## Films with (10-10) faces: calculated work function and density of states near the Fermi level

Using LDA as implemented in VASP 6.6.1, we computed the work function and density of states near the Fermi level of 9 films with (10-10) faces. The table below summarizes these values.

\begin{tabular}{lrrrr}
\hline
crystal & crystal structure & film & work function (eV) & DOS within 0.2 eV of the Fermi level (states/eV per atom) \\
\hline
CoRu3(10-10) & – & 9 Å, Co at the surface & 5.26 & 1.30 \\
AlCo2Pb2(10-10) & P-3m1 & 3.5 Å & 4.58 & 1.36 \\
SmTe(10-10) & NiAs type & 7.6 Å & 3.94 & 5.17 \\
YMgGa(10-10) & P-62m & 18.5 Å & 3.44 & 0.51 \\
ZrN(10-10) & NiAs type & 10.9 Å & 3.59 & 0.40 \\
AgAuSiSn(10-10) & – & 7 Å, Si at the surface & 4.76 & 0.36 \\
Mg2Sn(10-10) & P-62m & 9.7 Å & 4.01 & 0.43 \\
Cu3Pt3Si2Sn4(10-10) & – & 11 Å, Si at the surface & 4.96 & 0.45 \\
Hf2CN(10-10) & R-3m & 5.5 Å & 4.22 & 0.54 \\
\hline
\end{tabular}

Of all the entries, CoRu3(10-10) reaches the largest work function, 5.26 eV, whereas YMgGa(10-10) shows the smallest, 3.44 eV. No clear connection between the work function and the density of states near the Fermi level emerges from these values. SmTe(10-10) and Mg2Sn(10-10) have nearly the same work function (3.94 eV and 4.01 eV), but their density of states near the Fermi level differs clearly, at 5.17 states/eV per atom and 0.43 states/eV per atom.